We calculated the mean nearest-neighbour distance, density and band gap of 8 crystals of space group Pmn2_1 with WC, using SIESTA 5.4.2, and collected the results in the table. The mean atomic mass is not a calculated result. It follows directly from the formula.

```
crystal       mean atomic mass (u)  mean nearest-neighbour distance (Å)  density (g/cm³)  band gap (eV)
HfWO5                        63.19                               1.8946             7.40           0.76
InHO2                        36.96                               1.4412             6.11           1.82
Ga3As2P                      65.00                               2.4137             4.86           0.74
ZnCu2GeSe2S2                 60.90                               2.3084             4.97           0.26
PdPtSiGe                    100.55                               2.4651            10.69           0.00
CoPtSi2                      77.55                               2.3271             9.66           0.00
Cs4PF                        96.94                               2.9757             3.79           0.00
GeSnO4                       42.56                               1.9588             6.36           0.39
```

Compare the band gap and mean nearest-neighbour distance columns: a larger band gap tends to go with a smaller mean nearest-neighbour distance. ZnCu2GeSe2S2 and Ga3As2P break the rule: Ga3As2P has a larger band gap (0.74 eV against 0.26 eV) and still a larger mean nearest-neighbour distance (2.4137 Å against 2.3084 Å).

As a rule, WC gives band gaps that are smaller than the measured ones.